# Band gaps of crystals that contain aluminium

This table contains 12 crystals that contain aluminium. Their band gaps were not taken from experiment but calculated with PBE+D3(BJ) in VASP 6.6.1. Relaxed structures from PBEsol served as input for the calculations reported here. The column for the mean atomic mass is derived from the chemical formula of each crystal.

| crystal | structure | band gap (eV) | mean atomic mass (u) |
|---|---|---|---|
| Sr2Al5Ga3 | P2 | 0.0 | 51.9 |
| AlGa2In2As5 | R3m | 0.0 | 77.1 |
| CaAlAs | P3m1 | 0.0 | 47.3 |
| AlGaInAs3 | P3m1 | 0.2 | 72.7 |
| GaAlSb2 | R3m | 0.4 | 85.1 |
| AlGa2As3 | Cm | 0.7 | 65.2 |
| Al2BP3 | C222_1 | 1.0 | 26.3 |
| Al2InP3 | P3m1 | 1.3 | 43.6 |
| Al2GaAs3 | Imm2 | 1.4 | 58.1 |
| Al2GaInN4 | Aem2 | 1.6 | 36.8 |
| Al2GaInN4 | P1 | 1.7 | 36.8 |
| GaAl3N4 | P-43m | 3.4 | 25.8 |

A tendency is seen for the mean atomic mass to be lower where the band gap is larger. An exception to this tendency is GaAlSb2: its band gap is larger than that of Sr2Al5Ga3 (0.4 eV against 0.0 eV), yet its mean atomic mass is higher (85.1 u against 51.9 u). The 3 crystals that contain nitrogen have a mean band gap of 2.2 eV, the remaining ones a mean of 0.6 eV.